**Calculated lattice parameter a and density of crystals of space group I4/mmm that contain phosphorus**

We ran LDA calculations in Quantum ESPRESSO for 6 crystals of space group I4/mmm that contain phosphorus and report their lattice parameter a and density in the following table.

```
crystal   a (Å)  density (g/cm³)
CaPd2P2  4.0785             6.59
SrRh2P2  3.8861             6.78
Ca4P2O   4.4010             2.78
LiNi2P2  3.6928             5.02
YRu2P2   3.9842             7.83
CaRh2P2  3.9508             6.84
```

In this table, the density and the lattice parameter a show no clear relation. The mean lattice parameter a is 4.1434 Å among the 3 crystals that contain calcium and 3.8544 Å among all others.